Computed volume per atom and maximum zone-centre phonon frequency without LO shift of crystals of space group P-4m2

Below are the volume per atom and maximum zone-centre phonon frequency without LO shift of 17 crystals of space group P-4m2. All values were calculated with SevenNet-0 using SevenNet 0.13.0.

```
crystal       volume per atom (Å³)  max. phonon at Γ, no LO shift (cm⁻¹)
TiSiC2                       11.72                                 674.7
TaInO4                       11.51                                 640.2
Cr2PCl                       20.51                                 394.7
Hf3NbO8                      11.21                                 613.9
Fe2Co3Au3                    13.98                                 203.8
ZrHf3S8                      20.49                                 329.2
Ca2MnFeSi2                   19.49                                 364.4
TiAl2Co2Ni                   15.14                                 492.5
MgZnS2                       21.68                                 312.8
Ba3Ca3InBiO2                 28.92                                 320.5
Th2AsPTe2                    27.02                                 219.5
SiSnC2                       13.21                                 743.9
Al6AsP5                      21.22                                 418.2
La2Co3AuSi4                  16.94                                 344.4
RbGaCuN2                     17.27                                 400.2
GaInN2                       13.84                                 589.2
TiNbO4                       10.43                                 553.2
```

Volume per atom ranges from 10.43 Å³ for TiNbO4 to 28.92 Å³ for Ba3Ca3InBiO2. In most cases, the crystals whose volume per atom is larger have a lower maximum zone-centre phonon frequency without LO shift. Not every pair follows this. For Al6AsP5, the volume per atom is larger than for Fe2Co3Au3 (21.22 Å³ against 13.98 Å³), but the maximum zone-centre phonon frequency without LO shift is higher (418.2 cm⁻¹ against 203.8 cm⁻¹).